# Calculated values of substitution energy and change in volume per atom for point defects in crystals that contain sulfur

The table lists 12 point defects in crystals that contain sulfur together with their substitution energy and change in volume per atom, calculated with PBE in VASP.

```
crystal     crystal structure                                                                 defect  substitution energy (eV)  change in volume (%)
ZnHgTeS                   R3m                                             Al-doped, cell of 28 atoms                    -1.140                  -0.6
CuS2                     Pa-3                                             Co-doped, cell of 24 atoms                    -0.867                  -1.9
ReMoTe2S2                Imm2                                             Se-doped, cell of 24 atoms                    -0.110                  -1.5
Mg2TeS                     Cm  Cl-doped, +2.4% biaxial strain in the (11-20) plane, cell of 32 atoms                    -0.023                  -0.2
NbSnS2               P6_3/mmc                                             Al-doped, cell of 32 atoms                     0.378                  -1.3
Mg2Zn2TeS3               Amm2                                             Al-doped, cell of 32 atoms                     0.776                   1.0
CdCu2GeS4              Pmn2_1                                             Te-doped, cell of 32 atoms                     0.863                   2.5
CdHgTeS                    P2                                             Sb-doped, cell of 24 atoms                     0.973                  -0.8
Ag4SeS                   Amm2                                             Bi-doped, cell of 24 atoms                     1.252                   2.1
Cu3TeS3Cl                 R3m   Se-doped, +0.8% biaxial strain in the (0001) plane, cell of 32 atoms                     1.370                  -0.2
Be3Cd2TeS4                R3m                                             Cl-doped, cell of 30 atoms                     1.390                   2.4
Hf2Si2SeS                P4mm                                             Te-doped, cell of 24 atoms                     1.515                  18.3
```

The substitution energy and the change in volume per atom tend to rise together across the table. The tendency does not hold for Se-doped Cu3TeS3Cl and Te-doped CdCu2GeS4. With a substitution energy of 1.370 eV, Se-doped Cu3TeS3Cl exceeds Te-doped CdCu2GeS4 (0.863 eV), but the change in volume per atom of Se-doped Cu3TeS3Cl, -0.2 %, is smaller than that of Te-doped CdCu2GeS4, 2.5 %. The substitution energy ranges from -1.140 eV for Al-doped ZnHgTeS to 1.515 eV for Te-doped Hf2Si2SeS.

Only neutral defects are treated, and the pure elements serve as the source and sink of the exchanged atoms.